For 6 crystals of two elements, the maximum instantaneous d-shell moment and maximum lasting d-shell moment are given in the following table. The values were obtained from calculations with PBEsol+DMFT in w2dynamics. The crystal structures used here had been relaxed beforehand with a different method, PBEsol. DMFT describes the paramagnet at 600 K. The mean atomic mass in the table is not a result of the calculations. It follows directly from the formula.

```
crystal   structure  mean atomic mass (u)  max. instantaneous moment of a d shell (μB)  max. lasting moment of a d shell (μB)
NbMo      CsCl type                 94.43                                         1.75                                    0.0
Ni3Sn    Cu3Au type                 73.70                                         0.98                                    0.1
Ru3As         Pm-3n                 94.53                                         1.60                                    0.3
Mn2C         I4/mcm                 40.63                                         2.00                                    0.5
Hf8Cr        I4/mmm                164.44                                         2.10                                    0.8
MnFe3         Fm-3m                 55.62                                         2.67                                    1.9
```

In general, the maximum instantaneous d-shell moment tends to be larger where the maximum lasting d-shell moment is larger. This is a tendency, not a strict rule. The trend does not hold everywhere. Compared with NbMo, Ni3Sn has a larger maximum lasting d-shell moment (0.1 μB against 0.0 μB), but its maximum instantaneous d-shell moment is smaller (0.98 μB against 1.75 μB).